# Volume per atom and density of crystals of two elements

The table below lists the volume per atom and density of 9 crystals of two elements, calculated with PBE in ABACUS.

| crystal | structure | volume per atom (Å³) | density (g/cm³) |
|---|---|---|---|
| TlBr | CsCl type | 33.0 | 7.16 |
| GeAs | I4mm | 21.1 | 5.80 |
| SiO2 | R32 | 16.6 | 2.01 |
| InP | wurtzite | 26.4 | 4.58 |
| KCl | rock salt | 32.5 | 1.90 |
| SiO2 | Imma | 19.3 | 1.73 |
| PbTe | rock salt | 36.1 | 7.70 |
| PbI2 | CdI2 type | 41.5 | 6.15 |
| BaO | rock salt | 21.6 | 5.90 |

Of the crystals in the table, PbI2 has the largest volume per atom (41.5 Å³) and SiO2 (R32) the smallest volume per atom (16.6 Å³). Crystals with a higher density tend to have a larger volume per atom as well, although the trend is not perfect.

The trend does not hold everywhere. Compare GeAs and KCl, with a density of 5.80 g/cm³ and 1.90 g/cm³ respectively. Although GeAs has the higher density, its volume per atom of 21.1 Å³ is smaller than the 32.5 Å³ found for KCl. We can write the density as the mean atomic mass divided by the volume per atom, multiplied by 1.6605 when the mass is in u, the volume in Å³ and the density is wanted in g/cm³.